# Minimum direct gaps in crystals of four elements

We calculated the minimum direct gaps of 10 crystals of four elements. The method was r2SCAN. The program was VASP 6.6.1. The results are collected in the table below. All structures had been relaxed in advance. That relaxation used PBE, a different method. Note the mean atomic mass in the table. It depends only on the formula and is not a calculation result.

| crystal | structure | minimum direct gap (eV) | mean atomic mass (u) |
|---|---|---|---|
| SnPb2SeS2 | Cm | 0.57 | 112.70 |
| CuAgN2O4 | Cm | 1.74 | 32.93 |
| AlGaIn2S6 | Cm | 1.82 | 51.87 |
| Sr3Ti2SnO9 | P4/mmm | 2.65 | 41.42 |
| Sr2HfTiO6 | Fm-3m | 2.89 | 49.76 |
| LaLuAl2O6 | Pmma | 4.89 | 46.38 |
| LaAl2BiO6 | P-3m1 | 2.90 | 49.78 |
| YScAlN3 | I4mm | 0.99 | 33.81 |
| RbInSiO4 | P6_3 | 3.42 | 41.77 |
| ZrTiGe2O8 | P-42m | 1.94 | 34.36 |

The mean atomic mass does not rise or fall in any clear way with the minimum direct gap. For these crystals, the two seem unrelated. The minimum direct gap is largest for LaLuAl2O6. Its value is 4.89 eV. The minimum direct gap is smallest for SnPb2SeS2. Its value is 0.57 eV. The table contains 7 crystals that contain oxygen. For these, the mean minimum direct gap comes to 2.92 eV. For all others it comes to 1.13 eV.